## Electron affinity, ionisation energy and band gap, calculated for sheets that contain selenium

This brief covers 8 sheets that contain selenium. Their electron affinity, ionisation energy and band gap were calculated with r2SCAN+rVV10, run in VASP. All structures were relaxed with r2SCAN+D3(BJ) before these calculations.

```
crystal             form  electron affinity (eV)  ionisation energy (eV)  band gap (eV)
In2SeS          2 layers                     4.5                     6.1           1.66
HfSe2           4 layers                     5.0                     5.9           0.84
HfTiSe2S2       2 layers                     5.5                     5.9           0.34
PtSeS           4 layers                     5.3                     5.8           0.52
Nb2SeS3Br4      2 layers                     4.2                     5.8           1.53
ZrSe3       single layer                     4.8                     5.6           0.86
BiSbTeSe2       3 layers                     4.7                     5.6           0.85
Hf2TeSe2S   single layer                     4.8                     5.2           0.41
```

Where the band gap is larger, the electron affinity is mostly smaller. HfSe2 and Hf2TeSe2S run against this: HfSe2 has the larger band gap (0.84 eV against 0.41 eV), yet its electron affinity is larger, 5.0 eV against 4.8 eV.